# Point defects in crystals that contain titanium: distance to the site's neighbours, substitution energy and change in volume per atom

Calculations with SevenNet-l3i5 in SevenNet 0.13.0 give the distance to the site's neighbours, substitution energy and change in volume per atom of the 6 point defects in crystals that contain titanium shown in the table.

<table>
<tr><th>crystal</th><th>crystal structure</th><th>defect</th><th>mean distance to neighbours (Å)</th><th>substitution energy (eV)</th><th>change in volume (%)</th></tr>
<tr><td>KLaTi2O6</td><td>P4/mmm</td><td>Cl-doped, cell of 40 atoms</td><td>2.325</td><td>2.85</td><td>3.211</td></tr>
<tr><td>Ti3Ni13</td><td>P-6m2</td><td>Fe-doped, cell of 48 atoms</td><td>2.526</td><td>0.63</td><td>−0.017</td></tr>
<tr><td>HfTi2N3</td><td>P2/m</td><td>O-doped, cell of 24 atoms</td><td>2.259</td><td>−1.26</td><td>0.573</td></tr>
<tr><td>TiO2</td><td>I4_1/amd</td><td>K-doped, cell of 30 atoms</td><td>2.607</td><td>10.43</td><td>10.590</td></tr>
<tr><td>TiNb3N4</td><td>P-6m2</td><td>Sn-doped, cell of 32 atoms</td><td>2.305</td><td>4.60</td><td>1.332</td></tr>
<tr><td>TiGeO4</td><td>Pnc2</td><td>Bi-doped, cell of 24 atoms</td><td>2.251</td><td>6.89</td><td>7.113</td></tr>
</table>

The substitution energy ranges from −1.26 eV for O-doped HfTi2N3 to 10.43 eV for K-doped TiO2. The substitution energy and the change in volume per atom tend to rise together: where the substitution energy is higher, the change in volume per atom is usually larger too.

Compare Fe-doped Ti3Ni13 and O-doped HfTi2N3: the substitution energy is 0.63 eV for Fe-doped Ti3Ni13 and −1.26 eV for O-doped HfTi2N3, so Fe-doped Ti3Ni13 has the higher substitution energy. Its change in volume per atom, however, is smaller: −0.017 % against 0.573 %. Split the table into the 3 crystals that contain oxygen and the rest. The mean substitution energy is 6.72 eV for the first group and 1.32 eV for the second.